**Calculated mean nearest-neighbour distance, density of states near the Fermi level and formation energy of crystals of space group Pm**

Using VASP 6.6.1 and r2SCAN+D3(BJ), we calculated the mean nearest-neighbour distance, density of states near the Fermi level and formation energy for 7 crystals of space group Pm, and the table shows the results.

| crystal | mean nearest-neighbour distance (Å) | DOS within 0.2 eV of the Fermi level (states/eV per atom) | formation energy (eV/atom) |
|---|---|---|---|
| ZrTeS2 | 2.5182 | 0.037 | −1.20 |
| ZrTeSe2 | 2.6374 | 0.117 | −1.08 |
| HfPtTeSe3 | 2.5708 | 0.103 | −0.85 |
| Zr2P3I3 | 2.6336 | 0.192 | −0.72 |
| TiPtTe2Se2 | 2.5720 | 0.136 | −0.69 |
| ReMoSeS3 | 2.4013 | 0.508 | −0.66 |
| PdPtTe2S2 | 2.4967 | 0.138 | −0.38 |

Of all the crystals here, PdPtTe2S2 has the highest formation energy (−0.38 eV/atom) and ZrTeS2 the lowest (−1.20 eV/atom). A higher density of states near the Fermi level mostly comes with a higher formation energy. Compare ZrTeSe2 with HfPtTeSe3. ZrTeSe2 has a higher density of states near the Fermi level, 0.117 states/eV per atom against 0.103 states/eV per atom, and still its formation energy, at −1.08 eV/atom, is lower than that of HfPtTeSe3, at −0.85 eV/atom. Among the 3 crystals that contain zirconium, the mean formation energy is −1.00 eV/atom. The remaining crystals average −0.65 eV/atom.